# Data set of crystals of two elements with densities

Listed below are the densities of 11 crystals of two elements, as calculated with optPBE-vdW in VASP 6.6.1. Of the listed quantities, only the mean atomic mass is not a calculated result, since the formula fixes it.

| crystal | mean atomic mass (u) | density (g/cm³) |
|---|---|---|
| C11F7 (C2/m) | 15 | 1.98 |
| CaO (rock salt) | 28 | 3.29 |
| GeO2 (C2/m) | 35 | 5.66 |
| NbO2 (R3m) | 42 | 5.41 |
| SrO (rock salt) | 52 | 4.88 |
| Ge3C (P-4m2) | 57 | 5.38 |
| ZrTi (P-3m1) | 70 | 5.66 |
| MoSe2 (R3m) | 85 | 6.49 |
| SnSe2 (CdI2 type) | 92 | 5.50 |
| SnSe2 (R3m) | 92 | 5.88 |
| CdSe (P6_222) | 96 | 5.92 |

Of all entries, MoSe2 has the highest density (6.49 g/cm³) and C11F7 the lowest (1.98 g/cm³). On the whole, mean atomic mass follows density: where the density is higher, the mean atomic mass tends to be higher. Not every pair follows this. GeO2 has a higher density than Ge3C, 5.66 g/cm³ against 5.38 g/cm³, yet its mean atomic mass is lower: 35 u against 57 u. More room per atom makes Ge3C less dense than GeO2, despite its heavier atoms. The volume per atom is 17.733 Å³ for Ge3C and 10.239 Å³ for GeO2. For NbO2 the density is 5.41 g/cm³, for SnSe2 (CdI2 type) it is 5.50 g/cm³, almost the same. The mean atomic mass differs clearly, with 42 u for NbO2 and 92 u for SnSe2 (CdI2 type).